## Band gaps of crystals of space group R3m that contain sulfur

AM05 calculations with Quantum ESPRESSO 7.5 were performed for 10 crystals of space group R3m that contain sulfur, and the resulting band gaps are given in the table. Structural relaxation was performed separately, using PBEsol, before the properties were computed. The mean atomic mass is not a calculated result but follows directly from the chemical formula.

| crystal | band gap (eV) | mean atomic mass (u) |
|---|---|---|
| Mg5Se4S | 2.64 | 47 |
| MgZn3Se2S2 | 1.58 | 55 |
| Zn5Se2S3 | 1.44 | 58 |
| Zn5Se4S | 1.31 | 67 |
| CdZnS2 | 1.31 | 60 |
| MgCd3Se2S2 | 0.87 | 73 |
| Cd5Se2S3 | 0.67 | 82 |
| Hg5Se4S | 0.00 | 135 |
| Hg5Se2S3 | 0.00 | 126 |
| MgHg3Se2S2 | 0.00 | 106 |

Crystals with a higher mean atomic mass tend to show a smaller band gap. A steady decline in band gap is observed along the series Zn5Se2S3 1.44 eV, Cd5Se2S3 0.67 eV, Hg5Se2S3 0.00 eV, in which one element is exchanged for successively heavier members of the same group.